We have now calculated the effective hole mass, density and volume per atom for 6 crystals that contain niobium, using PBE in VASP, and the results are collected in the table. Unlike the other columns, the mean atomic mass comes straight from the formula rather than from the calculations.

| crystal | structure | mean atomic mass (u) | hole mass (mₑ) | density (g/cm³) | volume per atom (Å³) |
|---|---|---|---|---|---|
| NbGaO4 | I-4m2 | 37.8 | 1.31 | 4.91 | 12.8 |
| TaNbAl2O8 | Cm | 38.0 | 2.95 | 5.23 | 12.1 |
| Nb2SbO7F | Amm2 | 39.9 | 1.87 | 5.31 | 12.5 |
| KLi2Ta2Nb2AgO12 | R3 | 45.0 | 2.23 | 6.02 | 12.4 |
| CaNb2Sn3O9 | P-3m1 | 48.4 | 0.68 | 5.25 | 15.3 |
| CsNb2BiO7 | P4/mmm | 58.2 | 1.13 | 6.02 | 16.1 |

Where the effective hole mass is larger, the volume per atom is usually smaller. The trend does not hold for CsNb2BiO7 compared with CaNb2Sn3O9. With 1.13 mₑ against 0.68 mₑ, CsNb2BiO7 has the larger effective hole mass, but its volume per atom of 16.1 Å³ is larger than that of CaNb2Sn3O9, which is 15.3 Å³. None of the other crystals reaches the volume per atom of CsNb2BiO7, which is 16.1 Å³, and none goes below that of TaNbAl2O8, which is 12.1 Å³. As a caveat, this kind of calculation does not show which of these crystals can be made, and some exist only on paper.